Films that contain selenium: surface energy and mean nearest-neighbour distance

Here are 16 films that contain selenium. The columns show surface energy and mean nearest-neighbour distance. These are calculated values. The method is PET-MAD-S 1.6, and the program is UPET.

\begin{tabular}{lrrrr}
\hline
crystal & crystal structure & film & surface energy (J/m²) & mean nearest-neighbour distance (Å) \\
\hline
CdSe2O5(001) & C2/c & 7.8 Å & 0.283 & 1.7569 \\
Cu2SiSeS2(010) & Imm2 & 11.0 Å & 0.346 & 2.1817 \\
Zn2SeS(010) & Pmc2\_1 & 13.7 Å & 0.418 & 2.3505 \\
ZnBe2CdTe3Se(010) & Cm & 8.2 Å & 0.354 & 2.3865 \\
PdSe2(110) & Pa-3 & 8.8 Å & 0.551 & 2.4185 \\
ZnCdSe2(11-20) & P3m1 & 12.4 Å & 0.299 & 2.4758 \\
ZnCdHgSe3(11-20) & P3m1 & 6.3 Å & 0.332 & 2.5154 \\
Mg3ZnSe4(11-20) & R-3m & 9.6 Å & 0.735 & 2.5269 \\
SnSeS(110) & Imma & 8.0 Å & 0.350 & 2.5608 \\
MgSe(110) & rock salt & 7.8 Å & 0.786 & 2.5718 \\
TlAuSe2(100) & I-4m2 & 5.5 Å & 0.144 & 2.6109 \\
Ag2Se(001) & P2\_12\_12\_1 & 11.5 Å & 0.390 & 2.6111 \\
GaSe(10-10) & NiAs type & 13.3 Å & 0.265 & 2.6654 \\
Rb2CaHfSe4(010) & C2/m & 4.0 Å & 0.311 & 2.8228 \\
CaSe(110) & rock salt & 12.5 Å & 0.899 & 2.8893 \\
SnPb2Se3(100) & Immm & 6.4 Å & 0.572 & 2.9155 \\
\hline
\end{tabular}

The top value of the surface energy belongs to CaSe(110): 0.899 J/m². The bottom value belongs to TlAuSe2(100): 0.144 J/m². There is no clear trend between the mean nearest-neighbour distance and the surface energy. High and low values are mixed.